The table lists the band gaps of 14 crystals that contain tellurium, calculated with PW91 in GPAW. The crystal structures used here had been relaxed beforehand with r2SCAN. Unlike the other columns, the mean atomic mass is determined by the composition alone and does not come from the calculations.

\begin{tabular}{lrr}
\hline
crystal & band gap (eV) & mean atomic mass (u) \\
\hline
CaMg2CdTe4 (Cm) & 1.78 & 89 \\
Mg3Zn5Te8 (Pm) & 1.49 & 89 \\
Mg2PbTe2Se (Imm2) & 1.45 & 98 \\
BaTeS2 (P-42\_1m) & 1.20 & 82 \\
Zn2Cd3Te5 (Imm2) & 0.77 & 111 \\
ZrGeTe4 (Cmc2\_1) & 0.35 & 112 \\
Zn4Cd2Te2SeS3 (Cm) & 0.34 & 76 \\
Cd4Te3Se (P3m1) & 0.33 & 114 \\
GeSnTeSe (Cm) & 0.22 & 99 \\
Cd5PbTe6 (C2/m) & 0.00 & 128 \\
TlTe (I4/mcm) & 0.00 & 166 \\
GaInTeSe (P2/m) & 0.00 & 98 \\
ZrWTe4 (Pc) & 0.00 & 131 \\
Zn2Hg3Te5 (Imm2) & 0.00 & 137 \\
\hline
\end{tabular}

The 3 crystals that contain magnesium have a mean band gap of 1.57 eV, the remaining ones a mean of 0.29 eV. Crystals with a larger band gap tend to have a lower mean atomic mass. An exception to this tendency is Mg2PbTe2Se: its band gap is larger than that of Zn4Cd2Te2SeS3 (1.45 eV against 0.34 eV), yet its mean atomic mass is higher (98 u against 76 u).

Whether each of these crystals can actually be made is not established by such calculations, and some are known only on paper.